Results on ionisation energy and minimum direct gap for films with (11-20) faces

Calculations with PBE0@PBE in GPAW have now been completed for 9 films with (11-20) faces, and the table presents the resulting ionisation energy and minimum direct gap. Structural relaxation had been carried out in advance with PBE, and the resulting geometries were used as given.

| crystal | crystal structure | film | ionisation energy (eV) | minimum direct gap (eV) |
|---|---|---|---|---|
| AlGaO3(11-20) | R-3 | 9.9 Å | 8.815 | 4.68 |
| NaBiF4(11-20) | R-3m | 4.1 Å | 8.480 | 6.72 |
| LiTaO3(11-20) | R3c | 5.2 Å | 7.899 | 6.34 |
| CdZnS2(11-20) | R3m | 8.0 Å | 7.175 | 3.67 |
| AlP(11-20) | wurtzite | 7.8 Å | 6.682 | 3.32 |
| HfAlN2F(11-20) | P-6m2 | 6.6 Å | 5.408 | 1.93 |
| InAlSb2(11-20) | R3m | 6.8 Å | 5.385 | 1.52 |
| GaAlSb2(11-20) | R3m | 11.0 Å | 5.307 | 1.77 |
| LiBC(11-20) | P6_3/mmc | 4.1 Å | 4.380 | 1.70 |

Where the ionisation energy is higher, the minimum direct gap is usually larger too. The comparison of AlGaO3(11-20) with NaBiF4(11-20) runs against this tendency. Although the ionisation energy of AlGaO3(11-20) is higher, at 8.815 eV compared with 8.480 eV, its minimum direct gap of 4.68 eV is smaller than the 6.72 eV of NaBiF4(11-20). The 5 crystals that contain aluminium have a mean minimum direct gap of 2.64 eV, compared with 4.61 eV for the others. At the upper end of the range, NaBiF4(11-20) reaches a minimum direct gap of 6.72 eV. At the lower end stands InAlSb2(11-20), with 1.52 eV.